## Calculated density of states near the Fermi level, Fermi velocity and density for crystals of space group P6/mmm

For 7 crystals of space group P6/mmm, the density of states near the Fermi level, Fermi velocity and density were calculated with LDA, using Quantum ESPRESSO 7.5, and are collected in the following table.

| crystal | DOS within 0.2 eV of the Fermi level (states/eV per atom) | mean Fermi velocity (×10⁵ m/s) | density (g/cm³) |
|---|---|---|---|
| Ti | 1.0 | 2.425 | 5.0 |
| LaHg2 | 0.7 | 5.686 | 12.3 |
| ZrP2 | 0.6 | 7.041 | 5.4 |
| YSi2 | 0.6 | 6.516 | 4.4 |
| BaSi2 | 0.6 | 5.661 | 4.5 |
| ZrAl2 | 0.4 | 6.464 | 4.7 |
| NbB2 | 0.3 | 8.484 | 7.1 |

The density ranges from 4.4 g/cm³ for YSi2 to 12.3 g/cm³ for LaHg2. No clear tendency is found when the Fermi velocity is compared with the density in this set.